Listed below are 6 films that contain oxygen together with their minimum direct gap and ionisation energy. These values were obtained from vdW-DF calculations in SIESTA. The calculations were performed on structures that had been relaxed beforehand with r2SCAN.

```
crystal,crystal structure,film,minimum direct gap (eV),ionisation energy (eV)
Ta2O5(010),Cmmm,19.5 Å,1.938,5.569
GeSnO4(010),Cmmm,10.0 Å,1.001,7.202
GeO2(001),P4_12_12,12.6 Å,2.307,8.024
ScInO3(11-20),R3c,10.8 Å,2.121,6.578
Cu2O(311),Pn-3m,5.1 Å,0.816,5.285
YAsO4(001),I4_1/a,11.1 Å,3.928,7.239
```

As a rule, though not without exceptions, the crystals with the higher ionisation energy are also those with the larger minimum direct gap. The tendency is not followed by GeSnO4(010) and Ta2O5(010). Here GeSnO4(010) has the higher ionisation energy, 7.202 eV compared with 5.569 eV, while its minimum direct gap of 1.001 eV is smaller than the value of 1.938 eV for Ta2O5(010). Of the crystals in the table, YAsO4(001) has the largest minimum direct gap, at 3.928 eV, and Cu2O(311) has the smallest, at 0.816 eV.